Point defects in crystals that contain carbon: density of states near the Fermi level and change in volume per atom

A table of 12 point defects in crystals that contain carbon is given below, with the density of states near the Fermi level and change in volume per atom of each. These quantities were computed with r2SCAN, and GPAW 26.7.0 was used for the calculations.

```
crystal     crystal structure                     defect  DOS within 0.4 eV of the Fermi level (states/eV per atom)  change in volume (%)
Si6GeC5                  Pmm2                      20% B                                                      0.052                 3.426
Si5Ge2C3                   Cm                     20% Ga                                                      0.098                −0.864
Si7C                    P-4m2  P-doped, cell of 32 atoms                                                      0.101                 3.091
Hf4CN3                 I4/mmm                    16.7% B                                                      0.215                 2.378
ZrNbC2                   R-3m                     25% Sc                                                      0.280                −0.627
HfNbWC3                  P3m1                    16.7% N                                                      0.321                −0.253
Ti5TaAl2C4               P3m1                     25% Zn                                                      0.324                −0.099
Ti2TaSiC2                P3m1                     25% Ga                                                      0.334                 0.920
Nb2PC                P6_3/mmc                     25% As                                                      0.334                 1.297
NbW2Mo3C6                P3m1                    16.7% B                                                      0.341                 1.971
TaNbC                    P3m1                   16.7% Sc                                                      0.399                 1.327
VWC2                     Pmm2                      25% B                                                      0.780                 2.542
```

If the change in volume per atom and the density of states near the Fermi level of the crystals are compared, no clear pattern is found.